The table lists density, lattice parameter a and elastic constant C11 for 7 crystals of the CsCl type that contain palladium. We compute every value with PBEsol, running the unnamed code.

| crystal | density (g/cm³) | a (Å) | C11 (GPa) |
|---|---|---|---|
| AuPd | 15.938 | 3.1618 | 192.46 |
| MnPd | 9.254 | 3.0707 | 134.60 |
| CaPd | 5.830 | 3.4684 | 79.10 |
| CuPd | 10.859 | 2.9621 | 208.84 |
| BePd | 8.754 | 2.7977 | 262.33 |
| FePd | 9.971 | 3.0009 | 126.42 |
| InPd | 10.730 | 3.2472 | 157.22 |

Of all these crystals, CaPd shows the lowest elastic constant C11 at 79.10 GPa, while BePd reaches 262.33 GPa, the highest elastic constant C11 here. When the lattice parameter a goes up, the elastic constant C11 mostly goes down. One exception shows up with AuPd and FePd: AuPd has the larger lattice parameter a (3.1618 Å against 3.0009 Å), and still its elastic constant C11 is higher, 192.46 GPa against 126.42 GPa.